The table below lists the work function and density of states near the Fermi level of 10 films with (100) faces, calculated with WC in Quantum ESPRESSO 7.5. Prior to these calculations, all structures were relaxed with r2SCAN.

```json
[
  {"crystal": "TiMoSi2(100)", "crystal structure": "Pmn2_1", "film": "7.9 Å", "work function (eV)": 4.38, "DOS within 0.2 eV of the Fermi level (states/eV per atom)": 0.731},
  {"crystal": "Zr2TaGe2(100)", "crystal structure": "P4/mbm", "film": "10.4 Å", "work function (eV)": 3.83, "DOS within 0.2 eV of the Fermi level (states/eV per atom)": 0.859},
  {"crystal": "ZrCuSiAs(100)", "crystal structure": "P4/nmm", "film": "7.3 Å", "work function (eV)": 4.57, "DOS within 0.2 eV of the Fermi level (states/eV per atom)": 0.473},
  {"crystal": "LaCo2B2(100)", "crystal structure": "I4/mmm", "film": "7.1 Å", "work function (eV)": 3.96, "DOS within 0.2 eV of the Fermi level (states/eV per atom)": 0.802},
  {"crystal": "NiSi(100)", "crystal structure": "Pmmn", "film": "8.8 Å", "work function (eV)": 4.82, "DOS within 0.2 eV of the Fermi level (states/eV per atom)": 0.396},
  {"crystal": "TiCoSiGe(100)", "crystal structure": "Pmn2_1", "film": "3.8 Å", "work function (eV)": 4.64, "DOS within 0.2 eV of the Fermi level (states/eV per atom)": 1.149},
  {"crystal": "Ti2Mo3(100)", "crystal structure": "C2/m", "film": "6.3 Å", "work function (eV)": 3.41, "DOS within 0.2 eV of the Fermi level (states/eV per atom)": 1.298},
  {"crystal": "Ni2B(100)", "crystal structure": "I4/mcm", "film": "4.9 Å", "work function (eV)": 4.45, "DOS within 0.2 eV of the Fermi level (states/eV per atom)": 0.605},
  {"crystal": "GaNiIrBi(100)", "crystal structure": "Pmn2_1", "film": "7.8 Å", "work function (eV)": 4.32, "DOS within 0.2 eV of the Fermi level (states/eV per atom)": 0.547},
  {"crystal": "RuB2(100)", "crystal structure": "Pmmn", "film": "7.1 Å", "work function (eV)": 4.98, "DOS within 0.2 eV of the Fermi level (states/eV per atom)": 0.320}
]
```

An inverse relation between work function and density of states near the Fermi level is apparent. Crystals whose work function is larger generally have a lower density of states near the Fermi level, though not in every case. TiCoSiGe(100) and GaNiIrBi(100) go against this tendency. TiCoSiGe(100) has the larger work function of the two (4.64 eV against 4.32 eV). Yet its density of states near the Fermi level is higher: 1.149 states/eV per atom against 0.547 states/eV per atom. The largest work function in the table belongs to RuB2(100), with 4.98 eV. At the other end of the range lies Ti2Mo3(100), with 3.41 eV.